Calculated band gap and Young's modulus of crystals of space group Pmm2 that contain phosphorus

The table below lists the band gap and Young's modulus of 6 crystals of space group Pmm2 that contain phosphorus, calculated with PBEsol in GPAW.

```
crystal     band gap (eV)  Young's modulus (GPa)
Mo2AsP               0.00                 313.53
B4SbAsP2             0.59                 294.36
Al4As3P              1.19                 103.87
Al8As7P              1.27                 101.91
Al6Sb3As2P           0.40                  86.89
Al4Bi2SbP            0.25                  71.90
```

In this table, the Young's modulus and the band gap show no clear relation. Band gaps calculated with PBEsol are usually smaller than measured ones. These results say nothing about whether every crystal listed can actually be made. Some of them exist only on paper.